Below are 10 crystals that contain iron with their net spin moment per atom and density of states near the Fermi level, each calculated with WC using SIESTA. Structure relaxation was done separately, with PBEsol.

```
crystal                    net moment per atom (μB)  DOS within 0.2 eV of the Fermi level (states/eV per atom)
Fe4Ni (Fmmm)                                   1.98                                                      1.035
MnFe7 (Cmmm)                                   1.98                                                      0.960
FeBi2 (I4/mcm)                                 0.80                                                      0.921
FeCo (Cmmm)                                    2.18                                                      0.842
FeCo2Ni (I-4m2)                                1.60                                                      0.828
FeNi (P4/mmm)                                  1.63                                                      0.602
Fe2RuBiO6 (R3)                                 0.10                                                      0.520
RbZrFeAs2 (I-4m2)                              0.60                                                      0.489
LaFeO3 (cubic perovskite)                      0.59                                                      0.453
TiFePb2O6 (P4/mmm)                             0.34                                                      0.161
```

The largest net spin moment per atom belongs to FeCo, the smallest to Fe2RuBiO6. As a rule, a higher density of states near the Fermi level goes with a larger net spin moment per atom in this table.

FeBi2 runs against this: its density of states near the Fermi level is higher than that of FeNi (0.921 states/eV per atom against 0.602 states/eV per atom), but its net spin moment per atom is smaller (0.80 μB against 1.63 μB). The net spin moment per atom averages 0.34 μB over the 3 crystals that contain oxygen and 1.54 μB over all others.